Table of density and lattice parameter a for crystals with the fluorite structure

For 14 crystals with the fluorite structure, the density and lattice parameter a given here come from MACE-MPA-0 calculations run in MACE.

| crystal | density (g/cm³) | a (Å) |
|---|---|---|
| AuSb2 | 9.126 | 6.844 |
| AuSn2 | 9.164 | 6.803 |
| CaCl2 | 2.397 | 6.749 |
| ZrSe2 | 5.788 | 6.588 |
| IrSn2 | 10.902 | 6.397 |
| AlGa2 | 4.543 | 6.243 |
| HfCl2 | 6.854 | 6.229 |
| BaO2 | 4.694 | 6.211 |
| AcH2 | 7.482 | 5.880 |
| NiRu2 | 9.784 | 5.616 |
| FeSi2 | 4.737 | 5.395 |
| SmH2 | 6.491 | 5.382 |
| YH2 | 4.242 | 5.221 |
| IrO2 | 12.401 | 4.934 |

Knowing the lattice parameter a of a crystal here says little about its density. The lattice parameter a barely separates AuSn2 (6.803 Å) from CaCl2 (6.749 Å). The density does: 9.164 g/cm³ against 2.397 g/cm³. Among these crystals, the highest density belongs to IrO2 and the lowest density to CaCl2.